# Computed net spin moment per atom, surface energy and density of states near the Fermi level for a set of films that contain palladium

Here the calculated net spin moment per atom, surface energy and density of states near the Fermi level are shown for 11 films that contain palladium. The values come from PBE calculations carried out in Quantum ESPRESSO.

```
crystal        crystal structure    film  net moment per atom (μB)  surface energy (J/m²)  DOS within 0.2 eV of the Fermi level (states/eV per atom)
NiAg2Pd(110)                Pmmm   9.1 Å                       0.1                  0.994                                                      1.063
NiPdPt2(110)                Pmmm   4.5 Å                       0.5                  1.540                                                      1.811
NiPd(10-10)                P-3m1   9.3 Å                       0.5                  1.328                                                      1.666
Ni3Pd2(001)                 Immm  13.5 Å                       0.6                  1.552                                                      1.734
Ni5Pd(100)                  C2/m   6.2 Å                       0.7                  2.050                                                      1.975
CoPd(11-20)                 R-3m   4.0 Å                       1.2                  1.776                                                      1.629
Co2Pd(11-20)           CdI2 type   6.6 Å                       1.3                  1.844                                                      1.087
MnCoNiPd(110)               Pmm2   6.5 Å                       1.7                  1.624                                                      0.948
FePd(11-20)              WC type   6.8 Å                       1.7                  1.591                                                      0.925
FeCoPd(100)                 I4mm   7.2 Å                       1.7                  1.881                                                      0.868
Fe3Co2Pd(100)               Cmmm   4.0 Å                       2.2                  1.897                                                      0.887
```

In this table, a larger net spin moment per atom mostly goes along with a higher surface energy. This does not hold for MnCoNiPd(110) and Ni5Pd(100). Although MnCoNiPd(110) has the larger net spin moment per atom of the two (1.7 μB against 0.7 μB), its surface energy is lower, at 1.624 J/m² against 2.050 J/m². The 5 crystals that contain cobalt have a mean surface energy of 1.804 J/m², against 1.509 J/m² for the rest. At 2.050 J/m², the surface energy of Ni5Pd(100) is the highest in this set, while NiAg2Pd(110) has the lowest surface energy, 0.994 J/m².